Here I report calculated density and mean nearest-neighbour distance for 6 crystals of space group P3m1. All values come from PW91 calculations carried out in GPAW.

```
crystal   density (g/cm³)  mean nearest-neighbour distance (Å)
YScO3                4.85                               2.1642
AlBAs2               4.20                               2.2210
ZnCd3Se4             5.33                               2.6003
ZnCd3S4              4.52                               2.4803
AgPdSnSb             8.35                               2.7786
ZnCd3Te4             5.55                               2.7836
```

As a rule, though not without exceptions, the crystals with a higher density are also those whose mean nearest-neighbour distance is larger. An exception is found for YScO3 and AlBAs2: the density of YScO3 is higher (4.85 g/cm³ against 4.20 g/cm³), yet its mean nearest-neighbour distance is smaller (2.1642 Å against 2.2210 Å). I find the highest density for AgPdSnSb and the lowest for AlBAs2, at 8.35 g/cm³ and 4.20 g/cm³ respectively.